# Substitution energy, change in volume per atom and distance to the site's neighbours across point defects in crystals that contain carbon

These are calculated values, not measured ones: substitution energy, change in volume per atom and distance to the site's neighbours for 9 point defects in crystals that contain carbon, computed with SevenNet-l3i5 using SevenNet 0.13.0.

```
crystal	crystal structure	defect	substitution energy (eV)	change in volume (%)	mean distance to neighbours (Å)
Mn3SnC	Pm-3m	N-doped, cell of 35 atoms	-0.563	-0.41	1.9310
MoC	P6_3/mmc	Ti-doped, cell of 32 atoms	-0.568	-0.27	2.2008
NbC	I4/mmm	Ta-doped, −0.8% biaxial strain in the (001) plane, cell of 32 atoms	-0.264	-0.03	2.2139
HfTiCN	R3m	B-doped, cell of 28 atoms	1.289	0.74	2.2673
Zr2CN	Pmmm	S-doped, +3% biaxial strain in the (100) plane, cell of 32 atoms	0.859	1.14	2.4935
TaNbC2	P-6m2	S-doped, cell of 32 atoms	-0.145	2.18	2.3833
ZnGeCS	I2_12_12_1	I-doped, cell of 32 atoms	1.511	2.63	2.6857
Zr6CN3	R3	S-doped, cell of 30 atoms	0.574	2.78	2.5229
Si4GeC3	P-43m	P-doped, cell of 32 atoms	-0.236	5.33	2.3211
```

There is a tendency for the substitution energy to be higher where the distance to the site's neighbours is larger. S-doped TaNbC2 has a larger distance to the site's neighbours than B-doped HfTiCN (2.3833 Å vs. 2.2673 Å), yet the substitution energy of S-doped TaNbC2 is lower: −0.145 eV vs. 1.289 eV. The extremes of the substitution energy are I-doped ZnGeCS at 1.511 eV and Ti-doped MoC at −0.568 eV.

All defects here are neutral. Their energies refer to atoms exchanged with the pure elements.